Mean nearest-neighbour distances of crystals of three elements

For 10 crystals of three elements, the mean nearest-neighbour distances were calculated with PET-MAD-S 1.6. The calculations were run in UPET, and the results are collected in the table below. The mean atomic mass is determined by the formula and does not depend on the calculations.

| crystal | structure | mean atomic mass (u) | mean nearest-neighbour distance (Å) |
|---|---|---|---|
| InRh2Ge3 | Fmm2 | 89.8 | 2.64 |
| Ag4Br3Cl | Pm-3m | 88.3 | 2.87 |
| KSn2As2 | R-3m | 85.3 | 2.83 |
| Ba3GaN3 | P6_3/m | 74.8 | 2.23 |
| TiTaC2 | P-6m2 | 63.2 | 2.20 |
| Hf3Ti5Si8 | Pm | 62.5 | 2.50 |
| Ga2InP3 | Cm | 57.9 | 2.39 |
| Zr4VC5 | R-3m | 47.6 | 2.29 |
| Al5AsP4 | I-4 | 33.4 | 2.38 |
| YAl2N3 | Cm | 30.8 | 1.94 |

The mean nearest-neighbour distance ranges from 1.94 Å for YAl2N3 to 2.87 Å for Ag4Br3Cl. Where the mean atomic mass is higher, the mean nearest-neighbour distance is mostly larger too. The tendency does not hold for Ba3GaN3 and Ga2InP3: Ba3GaN3 has the higher mean atomic mass, 74.8 u against 57.9 u, but a smaller mean nearest-neighbour distance, 2.23 Å against 2.39 Å. TiTaC2 and Al5AsP4 form a second exception. TiTaC2 has the higher mean atomic mass of the two, at 63.2 u against 33.4 u. Its mean nearest-neighbour distance, however, is smaller than that of Al5AsP4, at 2.20 Å against 2.38 Å.